## Distance to the site's neighbours and change in volume per atom of point defects in crystals that contain phosphorus

Each of the 11 point defects in crystals that contain phosphorus below appears with its distance to the site's neighbours and change in volume per atom. The values come from calculations with PBE+D3(BJ) in VASP 6.6.1.

\begin{tabular}{lrrrr}
\hline
crystal & crystal structure & defect & mean distance to neighbours (Å) & change in volume (\%) \\
\hline
ScAgP2S6 & P-31c & La-doped, cell of 40 atoms & 2.894 & 2.60 \\
AlPS4 & P-42c & Sn-doped, cell of 24 atoms & 2.595 & 2.17 \\
Pd3P2S8 & P-3m1 & 16.7\% In & 2.779 & 1.66 \\
Ga3P3H2 & R3m & Ge-doped, cell of 32 atoms & 1.542 & 1.64 \\
Cd2PCl & P3m1 & 5.56\% Bi & 2.638 & 0.97 \\
Al3AsP2 & P3m1 & Se-doped, cell of 48 atoms & 2.523 & 0.50 \\
As4P & Cm & Ge-doped, cell of 30 atoms & 2.529 & -0.33 \\
B3PN2 & R32 & O-doped, cell of 36 atoms & 1.474 & -0.40 \\
Al2B2AsPN2 & P-6m2 & Se-doped, cell of 32 atoms & 1.931 & -0.58 \\
GaBPN & P-6m2 & O-doped, cell of 36 atoms & 1.915 & -3.55 \\
AlB2SbP2 & P3m1 & Si-doped, cell of 24 atoms & 2.033 & -3.65 \\
\hline
\end{tabular}

O-doped B3PN2 has the smallest distance to the site's neighbours of the set and La-doped ScAgP2S6 the largest, with 1.474 Å and 2.894 Å. Crystals with a larger change in volume per atom tend to have a larger distance to the site's neighbours as well. Compare Ge-doped Ga3P3H2 with Ge-doped As4P: the change in volume per atom of Ge-doped Ga3P3H2, 1.64 %, exceeds that of Ge-doped As4P, -0.33 %, yet the distance to the site's neighbours of Ge-doped Ga3P3H2, 1.542 Å, is smaller than the 2.529 Å of Ge-doped As4P. The change in volume per atom hardly separates Pd3P2S8 with 16.7% In from Ge-doped Ga3P3H2, at 1.66 % and 1.64 %, while the distance to the site's neighbours does, at 2.779 Å and 1.542 Å.